# Crystals that contain selenium and their elastic constant C44 and Debye temperature

All entries are calculated values: the elastic constant C44 and Debye temperature of 10 crystals that contain selenium, computed with LDA using GPAW 26.7.0.

| crystal | structure | C44 (GPa) | elastic Debye temperature (K) |
|---|---|---|---|
| RbScSe2 | R-3m | 32.7 | 280.6 |
| Cu3AsSe4 | P-43m | 26.5 | 230.7 |
| AlTlSe2 | I4/mcm | 18.3 | 195.6 |
| ZnHgSe2 | P3m1 | 17.9 | 192.8 |
| MgZnSeS | P3m1 | 17.8 | 291.3 |
| ZnHgTeSe | R3m | 17.2 | 176.1 |
| InTlSe2 | I4/mcm | 15.6 | 168.4 |
| SnPb2TeSe2 | I4/mmm | 14.9 | 209.8 |
| NaAuSe | P6_3/mmc | 8.9 | 154.7 |
| Na3PSe4 | I-43m | 5.8 | 174.3 |

The highest elastic constant C44 in the table belongs to RbScSe2 (32.7 GPa), the lowest elastic constant C44 to Na3PSe4 (5.8 GPa). A higher Debye temperature is, for most entries, accompanied by a higher elastic constant C44.

The trend does not hold for MgZnSeS and Cu3AsSe4. Although the Debye temperature of MgZnSeS, 291.3 K, is higher than that of Cu3AsSe4, 230.7 K, the elastic constant C44 of MgZnSeS (17.8 GPa) is lower than that of Cu3AsSe4 (26.5 GPa). Likewise, SnPb2TeSe2 combines a higher Debye temperature than ZnHgSe2 (209.8 K versus 192.8 K) with a lower elastic constant C44 (14.9 GPa versus 17.9 GPa). ZnHgTeSe and Na3PSe4 have nearly the same Debye temperature (176.1 K and 174.3 K) but clearly different elastic constants C44 (17.2 GPa and 5.8 GPa).